## Crystals that contain selenium: calculated maximum zone-centre phonon frequency without LO shift and minimum optical phonon frequency

This table gathers calculated values of maximum zone-centre phonon frequency without LO shift and minimum optical phonon frequency for 9 crystals that contain selenium. The calculations used SevenNet-0 and were run in SevenNet.

```
crystal            max. phonon at Γ, no LO shift (cm⁻¹)  min. optical phonon at Γ (cm⁻¹)
KGaSeO (Pmm2)                                       395                            50.44
TaNbAl2Se8 (C2/m)                                   366                           -91.31
Mg5HgSe2S4 (P3m1)                                   337                            23.42
AlInSe3 (R-3)                                       274                            35.15
Hg6SeS5 (P3m1)                                      258                            14.99
Sn6SeS5 (P2/m)                                      231                           -97.40
NaGdSeS (R3m)                                       228                            92.69
CaInAsSe (R3m)                                      198                            37.60
SnPb6Se7 (R-3)                                      122                            18.08
```

The maximum zone-centre phonon frequency without LO shift ranges from 122 cm⁻¹ for SnPb6Se7 to 395 cm⁻¹ for KGaSeO. We find no clear connection between the minimum optical phonon frequency and the maximum zone-centre phonon frequency without LO shift in this set. In the phonon table, negative frequencies denote imaginary modes, which indicate that the structure is not stable in this form.